This section turns to 10 films that contain silicon, whose electron affinity, ionisation energy and surface energy were computed with PBEsol as implemented in VASP and are listed in the table that follows.

| crystal | crystal structure | film | electron affinity (eV) | ionisation energy (eV) | surface energy (J/m²) |
|---|---|---|---|---|---|
| MgSiAs2(11-20) | P3m1 | 4.0 Å | 4.2 | 5.49 | 0.346 |
| Mg2SiSnN4(100) | I-4 | 9.4 Å | 5.1 | 5.21 | 2.898 |
| Si3Ge2C(11-20) | P3m1 | 3.6 Å | 4.4 | 4.94 | 0.606 |
| CoIrSi2(100) | P2_1 | 4.6 Å | 4.7 | 4.85 | 1.804 |
| MgSiN2(100) | Pna2_1 | 13.2 Å | 2.6 | 4.84 | 2.038 |
| HfSi2C3(110) | Cmc2_1 | 14.9 Å | 3.4 | 3.68 | 2.252 |
| SrSiN2(010) | P2_1/c | 10.9 Å | 1.6 | 3.67 | 1.618 |
| Y2Sc2Si3(11-20) | P-6m2 | 4.7 Å | 3.4 | 3.50 | 1.106 |
| Li2CdSiO4(100) | C2/m | 14.4 Å | 0.9 | 2.74 | 0.637 |
| SrCaSi(001) | Pnma | 4.5 Å | 2.0 | 2.11 | 0.543 |

- Within this set, MgSiAs2(11-20) has the highest ionisation energy, at 5.49 eV, whereas SrCaSi(001) has the lowest ionisation energy, at 2.11 eV.
- In most cases, a crystal whose ionisation energy is higher than that of another also has the larger electron affinity of the two, though some pairs depart from this pattern.
- The comparison between MgSiAs2(11-20) and CoIrSi2(100) does not fit this picture. The ionisation energy of MgSiAs2(11-20) is 5.49 eV, higher than the 4.85 eV of CoIrSi2(100), but the electron affinity of MgSiAs2(11-20) is smaller, at 4.2 eV compared with 4.7 eV.
- A close match in ionisation energy does not guarantee a similar electron affinity: HfSi2C3(110) and SrSiN2(010), with 3.68 eV and 3.67 eV, have an electron affinity of 3.4 eV and 1.6 eV respectively.